## Formation energy, elastic constant C11 and elastic constant C12 for a set of crystals that contain tantalum

For 13 crystals that contain tantalum, we calculated the formation energy, elastic constant C11 and elastic constant C12 with SevenNet-l3i5, using SevenNet. The results are collected in the table below.

| crystal | formation energy (eV/atom) | C11 (GPa) | C12 (GPa) |
|---|---|---|---|
| TaMo2N3 (P-3m1) | -0.47 | 27 | 909 |
| HfTa2C3 (I4/mmm) | -0.78 | 495 | 240 |
| TaCo2Ir (P4/mmm) | -0.38 | 342 | 232 |
| TaMo2C2N (P-3m1) | -0.19 | 376 | 230 |
| TaAlFe2 (Heusler) | -0.49 | 327 | 225 |
| TaCo3 (Cu3Au type) | -0.27 | 320 | 205 |
| TaNbVC3 (P3m1) | -0.52 | 520 | 203 |
| TiTa2NbCo8 (P3m1) | -0.27 | 313 | 169 |
| LaScTaNbO8 (I-4) | -3.06 | 158 | 164 |
| Ta3Co3SiGe2 (P-6) | -0.45 | 242 | 149 |
| ZrTaSiC (R3m) | -0.71 | 274 | 101 |
| Ba2TiTaO6 (Fm-3m) | -3.02 | 243 | 94 |
| Ta2GeC (P3m1) | 0.04 | 163 | 90 |

Ta2GeC has the highest formation energy in the table, 0.04 eV/atom, and LaScTaNbO8 the lowest, -3.06 eV/atom. The formation energy does not follow the elastic constant C11 in any clear way in this set. Compare Ta3Co3SiGe2 (elastic constant C11 242 GPa, formation energy -0.45 eV/atom) with Ba2TiTaO6 (elastic constant C11 243 GPa, formation energy -3.02 eV/atom): close in the first, clearly apart in the second. These results say nothing about whether every crystal listed can actually be made. Some of them exist only on paper.